## Crystals that contain mercury: calculated elastic constant C12 and maximum zone-centre phonon frequency without LO shift

This screening covered 12 crystals that contain mercury. Their elastic constant C12 and maximum zone-centre phonon frequency without LO shift were computed with PBEsol in Quantum ESPRESSO 7.5 and are collected in the table.

```
crystal             C12 (GPa)  max. phonon at Γ, no LO shift (cm⁻¹)
Ti3Hg (Pm-3n)            69.2                                326.26
CdHgS2 (P3m1)            53.1                                290.13
GaHgO2 (P6_3/mmc)        90.8                                573.63
Hg4Se3S (P3m1)           46.8                                245.33
CdHg4Te5 (I-4m2)         25.1                                147.40
MgHgO2 (P3m1)            75.8                                566.18
Cu2HgSiSe4 (I-42m)       60.8                                400.49
Cu2HgBr4 (I-42m)         20.4                                175.59
Hg3Se2S (I-4m2)          33.2                                227.01
HgAs2O6 (P-31m)         145.6                                699.45
MgHg2Te3 (I-4m2)         24.6                                253.75
Cu2HgCl4 (I-42m)         20.1                                249.12
```

- At the two ends of the elastic constant C12 range stand HgAs2O6, at the top with 145.6 GPa, and Cu2HgCl4, at the bottom with 20.1 GPa.
- Crystals with a higher elastic constant C12 tend to have a higher maximum zone-centre phonon frequency without LO shift as well, though not without exceptions.
- The rule does not hold for every pair. Although CdHg4Te5 has the higher elastic constant C12 (25.1 GPa, compared with 20.1 GPa for Cu2HgCl4), its maximum zone-centre phonon frequency without LO shift of 147.40 cm⁻¹ is lower than the 249.12 cm⁻¹ of Cu2HgCl4.
- The tendency fails for Hg4Se3S and MgHg2Te3 as well. Although Hg4Se3S is the one with the higher elastic constant C12, at 46.8 GPa versus 24.6 GPa, its maximum zone-centre phonon frequency without LO shift of 245.33 cm⁻¹ is lower than the 253.75 cm⁻¹ of MgHg2Te3.
- For the other crystals the mean elastic constant C12 is 39.3 GPa, whereas the 3 crystals that contain oxygen average 104.1 GPa.